Calculated lattice parameter a and density of states near the Fermi level for crystals of space group I4mm

For 8 crystals of space group I4mm, the lattice parameter a and density of states near the Fermi level were computed at the optB88-vdW level with CP2K. The values are given in the table.

```
crystal,a (Å),DOS within 0.2 eV of the Fermi level (states/eV per atom)
HfTi3Ge2,3.7449,0.975
LaRhGe3,4.5218,0.331
LaIrSi3,4.3373,0.314
LaBC,4.0569,0.466
Ti3NbGe2,3.6861,0.787
Hg5Te2SeS2,4.1996,0.500
Ti3TaGe2,3.6777,0.772
ZrTi3Ge2,3.7605,0.994
```

Across the table, the lattice parameter a mostly decreased where the density of states near the Fermi level increased. Against this tendency, the density of states near the Fermi level of ZrTi3Ge2 (0.994 states/eV per atom) exceeded that of Ti3TaGe2 (0.772 states/eV per atom), while the lattice parameter a of ZrTi3Ge2, at 3.7605 Å, was larger than that of Ti3TaGe2, at 3.6777 Å. For the 4 crystals that contain titanium, the mean density of states near the Fermi level came to 0.882 states/eV per atom. For the remaining crystals it came to 0.403 states/eV per atom. The density of states near the Fermi level ranged from 0.314 states/eV per atom for LaIrSi3 to 0.994 states/eV per atom for ZrTi3Ge2.